# Calculated density, mean nearest-neighbour distance and bulk modulus of crystals that contain gallium

Below are density, mean nearest-neighbour distance and bulk modulus of 14 crystals that contain gallium, calculated with PET-MAD-S 1.6 using UPET 0.3.1. The mean atomic mass follows directly from each formula and is not a result of the calculations.

| crystal | structure | density (g/cm³) | mean nearest-neighbour distance (Å) | mean atomic mass (u) | bulk modulus (GPa) |
|---|---|---|---|---|---|
| ScAl3Ga2N6 | Cm | 4.257 | 1.91 | 29.12 | 187.00 |
| V2GaInO8 | P-1 | 5.475 | 1.81 | 34.53 | 139.55 |
| Ga2InB2N5 | I-4m2 | 6.001 | 1.78 | 34.59 | 231.33 |
| Sc6GaInN8 | C2 | 5.215 | 2.21 | 35.40 | 197.69 |
| AlGa2AsN4 | Pm | 5.222 | 1.90 | 37.17 | 150.22 |
| AlGa2BP4 | Pm | 3.470 | 2.18 | 37.64 | 93.08 |
| AlGaInN3 | Cm | 5.712 | 1.95 | 42.26 | 178.90 |
| Ga3In2AsN4 | P1 | 6.377 | 2.05 | 56.98 | 133.45 |
| GaAlAs2 | P3m1 | 4.471 | 2.46 | 61.64 | 67.32 |
| Ga6SbAs3N2 | P3m1 | 5.581 | 2.22 | 66.07 | 77.37 |
| GaInAsN | Pmc2_1 | 6.066 | 2.15 | 68.37 | 94.91 |
| AlGaInAs3 | P3m1 | 4.888 | 2.49 | 72.72 | 62.09 |
| GaBiN2 | P4/mmm | 9.374 | 2.37 | 76.68 | 157.76 |
| GaPb4 | I4/mmm | 10.287 | 3.32 | 179.70 | 45.59 |

On the whole, mean nearest-neighbour distance runs against bulk modulus: where the bulk modulus is higher, the mean nearest-neighbour distance tends to be smaller. Compare Sc6GaInN8 with V2GaInO8. Sc6GaInN8 has the higher bulk modulus, 197.69 GPa against 139.55 GPa, and still its mean nearest-neighbour distance of 2.21 Å is larger than the 1.81 Å of V2GaInO8. The highest bulk modulus in the table belongs to Ga2InB2N5, at 231.33 GPa, and the lowest to GaPb4, at 45.59 GPa. Averaged over the 9 crystals that contain nitrogen, the bulk modulus is 156.51 GPa. The remaining crystals average 81.53 GPa.